A comparison of substitution energy and distance to the site's neighbours in gallium-doped crystals that contain germanium

Calculations with PBEsol in GPAW provided the substitution energy and distance to the site's neighbours of 17 gallium-doped crystals that contain germanium, which are presented in the following table.

```
crystal,crystal structure,defect,substitution energy (eV),mean distance to neighbours (Å)
Si2Ge3C,Cm,"Ga-doped, cell of 36 atoms",-0.2,2.04
Si4GeC3,Pmm2,"Ga-doped, cell of 32 atoms",-0.4,2.06
CaBe2Ge2,P4/nmm,"Ga-doped, cell of 30 atoms",0.6,2.38
Si7Ge,Cm,"Ga-doped, cell of 32 atoms",0.5,2.40
Si3Ge4C,R3m,"Ga-doped, cell of 32 atoms",-0.8,2.40
Si7Ge3,R3m,"Ga-doped, cell of 30 atoms",0.5,2.41
Si5Ge3,P3m1,"Ga-doped, cell of 32 atoms",0.3,2.42
SiGe3,P-6m2,"Ga-doped, cell of 32 atoms",0.1,2.43
SiGe,Cm,"Ga-doped, cell of 32 atoms",0.4,2.43
SiGe5,C2/m,"Ga-doped, cell of 24 atoms",0.3,2.44
Ge,P6_3/mmc,"Ga-doped, cell of 36 atoms",0.1,2.44
SiGe7,P3m1,"Ga-doped, cell of 48 atoms",0.1,2.45
SiGe2Sn,R3m,"Ga-doped, cell of 32 atoms",-0.2,2.48
SrPd2Ge2,I4/mmm,"Ga-doped, cell of 25 atoms",0.0,2.56
Ru4Si3Ge,R3,"Ga-doped, cell of 32 atoms",0.0,2.73
Ti2Zn3Ge3,C2/m,"Ga-doped, cell of 24 atoms",-0.3,2.80
Ba2Ge,Pnma,"Ga-doped, cell of 24 atoms",1.0,3.56
```

Of all entries, Ga-doped Ba2Ge has the largest distance to the site's neighbours and Ga-doped Si2Ge3C the smallest distance to the site's neighbours, at 3.56 Å and 2.04 Å respectively. For the crystals listed, distance to the site's neighbours and substitution energy appear to be unrelated, at least in any clear way. The 3 crystals that contain carbon have a mean distance to the site's neighbours of 2.17 Å, compared with 2.57 Å for the remaining ones.

Defect energies are given for neutral defects, taking the pure elements as the source and sink of exchanged atoms.